# Point defects in crystals that contain tin: substitution energy and change in volume per atom

The table below lists 12 point defects in crystals that contain tin with their substitution energy and change in volume per atom, all calculated with MACE-MPA-0 in MACE 0.3.16.

| crystal | crystal structure | defect | substitution energy (eV) | change in volume (%) |
|---|---|---|---|---|
| Ba3ZrSn2O9 | P4/mmm | H-doped, cell of 30 atoms | 3.4 | 1.167 |
| Li2ZnSnSe4 | I-4 | Cd-doped, cell of 32 atoms | 0.2 | 1.542 |
| InNi3Sn2 | P6/mmm | Ga-doped, cell of 36 atoms | -0.1 | -0.801 |
| CaSiSnO5 | C2/c | Ga-doped, cell of 32 atoms | 4.3 | 2.089 |
| MgZnSn2O6 | R3 | Sb-doped, cell of 40 atoms | 0.8 | 0.104 |
| ZnSnSb2 | I-42d | Te-doped, cell of 32 atoms | -0.2 | 0.435 |
| MgCu4Sn | F-43m | In-doped, cell of 24 atoms | 0.8 | 1.170 |
| Ge7Sn | Pmm2 | As-doped, cell of 32 atoms | -0.1 | -1.283 |
| Sn2TeS3 | Ima2 | Cl-doped, cell of 24 atoms | -0.8 | 2.712 |
| Sn3N4 | P6_3/m | C-doped, cell of 28 atoms | 2.0 | 0.806 |
| Ga4SnSb2Te | I-42m | Se-doped, cell of 32 atoms | -0.2 | -1.082 |
| NaSn5 | P-42_1m | Al-doped, cell of 24 atoms | 0.5 | -1.248 |

The extremes of the substitution energy are Ga-doped CaSiSnO5 at 4.3 eV and Cl-doped Sn2TeS3 at -0.8 eV. I could not find a consistent link between the change in volume per atom and the substitution energy in these data. Compare H-doped Ba3ZrSn2O9 and In-doped MgCu4Sn: almost equal in change in volume per atom (1.167 % vs. 1.170 %), yet the substitution energy differs clearly (3.4 eV vs. 0.8 eV). These are neutral defects, and the energies assume exchange of atoms with the pure elements.